The maximum gap near the Fermi level and maximum atomic spin moment of point defects in crystals that contain nitrogen

Below are calculated values of the maximum gap near the Fermi level and maximum atomic spin moment for 14 point defects in crystals that contain nitrogen. The method is HSEsol, and the program is VASP 6.6.1. Before these calculations, the structures were relaxed with PBE.

| crystal | crystal structure | defect | max. gap near the Fermi level (eV) | max. spin moment of an atom (μB) |
|---|---|---|---|---|
| Si3N4 | P6_3/m | Si vacancy, cell of 27 atoms | 4.0 | 0.8 |
| GaAlN2 | P3m1 | Cd-doped, cell of 32 atoms | 2.6 | 0.2 |
| AlGa5N6 | Cm | 10% Zn | 2.5 | 0.2 |
| Ge3N4 | I-43d | C-doped, cell of 28 atoms | 2.3 | 0.4 |
| ScGaN2 | R-3m | Ga vacancy, +1% biaxial strain in the (0001) plane, cell of 27 atoms | 2.2 | 0.3 |
| Zr2BrN2Cl | – | Bi-doped, sheet, cell of 24 atoms | 2.2 | 0.1 |
| Si3Ge3N8 | P-6 | C-doped, cell of 28 atoms | 2.1 | 0.4 |
| Mg2SiGeN4 | Pc | N vacancy (site 3 of 4), cell of 31 atoms | 1.8 | 0.1 |
| SiGeSnN4 | Pm | Ga-doped, cell of 28 atoms | 1.7 | 0.3 |
| Zr3N4 | Fd-3m | 16.7% Al | 1.6 | 0.1 |
| Si2GeN4 | Cc | N vacancy (site 4 of 4), cell of 27 atoms | 1.4 | 0.1 |
| Si2Ge3SnN8 | Pm | Ge vacancy (site 2 of 3), cell of 27 atoms | 1.0 | 0.7 |
| Sn3N4 | P6_3/m | Sn vacancy, cell of 27 atoms | 0.6 | 0.7 |
| Al2GaIn3N6 | P3m1 | Si-doped, cell of 36 atoms | 0.5 | 0.2 |

No clear link between the maximum atomic spin moment and the maximum gap near the Fermi level can be seen here. The mean maximum gap near the Fermi level is 1.1 eV for the 3 crystals that contain tin. It is 2.1 eV for the remaining crystals.